Computed degree of spin polarisation near the Fermi level, net spin moment per atom and density of states near the Fermi level for crystals that contain iron

We calculated the degree of spin polarisation near the Fermi level, net spin moment per atom and density of states near the Fermi level of 11 crystals that contain iron with RPBE, running the calculations in GPAW 26.7.0. The table gathers the results. The structures used here were relaxed beforehand with PBEsol, another method. Note the difference in origin: the mean atomic mass follows from the formula, not from the calculations.

| crystal | structure | degree of spin polarisation (%) | net moment per atom (μB) | DOS within 0.2 eV of the Fermi level (states/eV per atom) | mean atomic mass (u) |
|---|---|---|---|---|---|
| FeB | Pnma | 74.54 | 0.57 | 0.766 | 33 |
| TiFeSb2O6 | Pmm2 | 84.25 | 0.40 | 0.168 | 44 |
| La2AlFeO6 | Fm-3m | 100.00 | 0.10 | 0.462 | 46 |
| ScFe2BiO6 | R3 | 99.97 | 0.60 | 0.504 | 46 |
| LaFeO3 | cubic perovskite | 63.84 | 0.54 | 0.482 | 49 |
| FeNi | R-3m | 50.26 | 1.55 | 0.865 | 57 |
| HfFe2PbO6 | R32 | 73.18 | 0.61 | 0.469 | 59 |
| FeCu | P4/mmm | 57.95 | 1.27 | 0.971 | 60 |
| FeCoNiPd | Pmmm | 58.56 | 1.39 | 0.668 | 70 |
| LiFeAgTe2 | C2/m | 62.61 | 0.64 | 0.734 | 85 |
| FeNiPdPt | Pmmm | 54.03 | 1.17 | 0.812 | 104 |

Scanning the degree of spin polarisation near the Fermi level column, you will find the largest value for La2AlFeO6, at 100.00 %, and the smallest for FeNi, at 50.26 %. As a rough rule, crystals with a higher degree of spin polarisation near the Fermi level tend to have a smaller net spin moment per atom. The trend breaks for ScFe2BiO6 and LaFeO3: ScFe2BiO6 has a higher degree of spin polarisation near the Fermi level (99.97 %, against 63.84 % for LaFeO3), but the net spin moment per atom of ScFe2BiO6 is larger, at 0.60 μB against 0.54 μB. Splitting the table helps here. Crystals that contain oxygen, 5 in all, average 84.25 % in degree of spin polarisation near the Fermi level, and the rest average 59.66 %.